**Calculated mean nearest-neighbour distance and density of elemental crystals**

Each of the 9 elemental crystals below was calculated with PET-OMAD-S in UPET 0.3.1, and the table gives the resulting mean nearest-neighbour distance and density.

| crystal | structure | mean nearest-neighbour distance (Å) | density (g/cm³) |
|---|---|---|---|
| Hf | bcc | 3.029 | 13.9 |
| C | diamond | 1.539 | 3.6 |
| Na | Pm-3n | 3.417 | 1.0 |
| Y | bcc | 3.435 | 4.7 |
| Al | I4_1/amd | 2.710 | 2.4 |
| Cu | bcc | 2.453 | 9.3 |
| Sn | P6_3/mmc | 2.825 | 5.7 |
| Al | R-3c | 2.776 | 2.7 |
| Lu | fcc | 3.368 | 10.8 |

In this table the density and the mean nearest-neighbour distance show no clear relation.